**Calculated work function and density of states near the Fermi level for films with (11-20) faces**

9 films with (11-20) faces with their work function and density of states near the Fermi level, calculated with RPBE in GPAW. Geometries come from a relaxation with PBEsol.

| crystal | crystal structure | film | work function (eV) | DOS within 0.2 eV of the Fermi level (states/eV per atom) |
|---|---|---|---|---|
| Au3Pd2Pt(11-20) | – | 8 Å, Pt at the surface | 5.050 | 1.05 |
| Ga4In6As5P5(11-20) | – | 10 Å, Ga at the surface | 4.637 | 0.55 |
| AlB2(11-20) | P6/mmm | 12.0 Å | 4.607 | 0.16 |
| AlCuAg(11-20) | P3m1 | 5.6 Å | 3.926 | 0.38 |
| PtRh(11-20) | R-3m | 8.2 Å | 4.899 | 1.80 |
| TaN(11-20) | – | 7 Å, Ta at the surface | 4.312 | 0.53 |
| TaSi3C4(11-20) | P3m1 | 7.8 Å | 4.053 | 0.16 |
| Cu2AsBr(11-20) | P3m1 | 8.9 Å | 4.484 | 0.53 |
| TaP(11-20) | WC type | 6.6 Å | 4.023 | 0.53 |

Mostly, a crystal with a higher density of states near the Fermi level also has a larger work function. An exception is TaP(11-20): its density of states near the Fermi level is higher than that of AlB2(11-20) (0.53 states/eV per atom against 0.16 states/eV per atom), yet its work function is smaller (4.023 eV against 4.607 eV).